The following table gives calculated maximum gap near the Fermi level and maximum atomic spin moment for 15 cadmium-doped crystals. The calculations used r2SCAN and were carried out in the unnamed plane-wave code.

```
crystal     crystal structure                      defect  max. gap near the Fermi level (eV)  max. spin moment of an atom (μB)
SiO2                   P3_221  Cd-doped, cell of 54 atoms                                 5.1                             0.418
GaInF6                    R-3  Cd-doped, cell of 32 atoms                                 5.0                             0.175
Al2O3                    C2/m  Cd-doped, cell of 40 atoms                                 4.9                             0.326
ScInSi2O7                  C2  Cd-doped, cell of 44 atoms                                 4.2                             0.141
LiTaO3                    R3c  Cd-doped, cell of 40 atoms                                 3.9                             0.330
SrAl4O7                  C2/c  Cd-doped, cell of 48 atoms                                 3.5                             0.529
GaBO3                    R-3c  Cd-doped, cell of 40 atoms                                 3.4                             0.200
NbAlO4                   C2/m  Cd-doped, cell of 36 atoms                                 3.2                             0.375
GaAlN2                     Cm  Cd-doped, cell of 36 atoms                                 2.7                             0.175
Ga4GeO8                  C2/m  Cd-doped, cell of 26 atoms                                 2.2                             0.234
MgInAg2F7                Imma  Cd-doped, cell of 44 atoms                                 2.0                             0.315
SnO2                     Pbcn  Cd-doped, cell of 24 atoms                                 1.5                             0.274
BaCu2O2              I4_1/amd  Cd-doped, cell of 30 atoms                                 1.0                             0.125
AlGa2In3N6                 Cm  Cd-doped, cell of 36 atoms                                 0.8                             0.185
CrFeO3                    R-3  Cd-doped, cell of 40 atoms                                 0.8                             3.778
```

Of the crystals listed, Cd-doped CrFeO3 has the largest maximum atomic spin moment (3.778 μB) and Cd-doped BaCu2O2 has the smallest maximum atomic spin moment (0.125 μB). There is no clear connection here between maximum atomic spin moment and maximum gap near the Fermi level.